# Crystals of space group P6/mmm, calculated Sommerfeld coefficients

We ran PBEsol+DMFT calculations in w2dynamics for 15 crystals of space group P6/mmm. The table shows the resulting Sommerfeld coefficients. The crystal structures were relaxed beforehand with r2SCAN. DMFT describes the paramagnet at 600 K. Mean atomic masses were not calculated. They were taken from the formulas.

| crystal | Sommerfeld coefficient γ (mJ/(K²·mol of atoms)) | mean atomic mass (u) |
|---|---|---|
| CoSn | 1.74 | 89 |
| Ni3CuSn2 | 1.27 | 80 |
| InNi3Sn2 | 0.87 | 88 |
| FeSb | 20.56 | 89 |
| VB2 | 1.18 | 24 |
| CrB2 | 6.30 | 25 |
| MoB2 | 1.36 | 39 |
| FeSn | 38.48 | 87 |
| Nb4Cu3 | 2.80 | 80 |
| Ti4Al3 | 1.55 | 39 |
| Ni3AuSn2 | 1.79 | 102 |
| Ni3Sn2Sb | 1.71 | 89 |
| In2Ni3Sn | 1.88 | 87 |
| Nb4Al3 | 2.58 | 65 |
| GaRu3Ge2 | 4.00 | 86 |

The largest Sommerfeld coefficient in the table belongs to FeSn, at 38.48 mJ/(K²·mol of atoms). The smallest belongs to InNi3Sn2, at 0.87 mJ/(K²·mol of atoms). The mean atomic mass does not follow the Sommerfeld coefficient in any obvious way.